Each row of the table is one of 9 films with (010) faces. The columns hold minimum direct gap and electron affinity. These were obtained from calculations with r2SCAN in VASP 6.6.1. The calculations start from structures that had already been relaxed with PBE.

```
crystal         crystal structure                    film  minimum direct gap (eV)  electron affinity (eV)
LaBO3(010)                 P2_1/m                   7.7 Å                    4.180                     2.3
Ta2O5(010)                   Cmmm                   6.6 Å                    3.356                     3.6
Zr2SnO6(010)                    –  8 Å, Sn at the surface                    2.101                     4.1
BiSI(010)                    Pnma                   6.2 Å                    1.869                     4.0
Al5SbAs3P(010)               Imm2                   4.1 Å                    1.751                     3.6
SnPbTeS(010)                   Cm                   8.8 Å                    1.313                     3.5
Al5GaSb6(010)                  Cm                  19.8 Å                    1.277                     4.1
Si4GeC3(010)                   Cm                   8.1 Å                    0.987                     4.2
BiSb(010)                  P2_1/m                  11.2 Å                    0.238                     4.4
```

As a rule, the electron affinity is smaller in crystals whose minimum direct gap is larger. The tendency does not hold for every pair. For Zr2SnO6(010), the minimum direct gap is larger than for SnPbTeS(010) (2.101 eV and 1.313 eV), but the electron affinity is larger (4.1 eV and 3.5 eV). The mean minimum direct gap is 3.212 eV for the 3 crystals that contain oxygen and 1.239 eV for all others. The largest minimum direct gap in the table is that of LaBO3(010), 4.180 eV. The smallest is that of BiSb(010), 0.238 eV.